For this exercise we took 9 crystals of space group Cmmm and calculated their volume per atom and density with PBEsol, using GPAW. The results are in the table. The mean atomic mass in the table was not a result of the calculations. It followed directly from the chemical formula.

| crystal | volume per atom (Å³) | density (g/cm³) | mean atomic mass (u) |
|---|---|---|---|
| TiSi | 14.1 | 4.47 | 38.0 |
| TiNb | 16.9 | 6.92 | 70.4 |
| TiMo | 15.4 | 7.77 | 71.9 |
| Ge | 18.4 | 6.57 | 72.6 |
| CuPd | 13.3 | 10.59 | 85.0 |
| TiW | 15.6 | 12.30 | 115.9 |
| NbW | 16.4 | 14.02 | 138.4 |
| WMo | 15.5 | 14.99 | 139.9 |
| TaW | 16.5 | 18.33 | 182.4 |

- The mean atomic mass and the density tended to move together. Crystals whose mean atomic mass was higher mostly had a density that was higher.
- The trend did not hold for every pair. Ge had the higher mean atomic mass (72.6 u against 70.4 u), yet its density (6.57 g/cm³) was lower than that of TiNb (6.92 g/cm³).
- At first it may seem odd that Ge was less dense than TiNb while having heavier atoms. The explanation was the space each atom occupied, 18.4 Å³ for Ge against 16.9 Å³ for TiNb. Density is mean atomic mass divided by volume per atom, and here the volume won.
- Looking down the density column, we found the largest value for TaW (18.33 g/cm³) and the smallest for TiSi (4.47 g/cm³).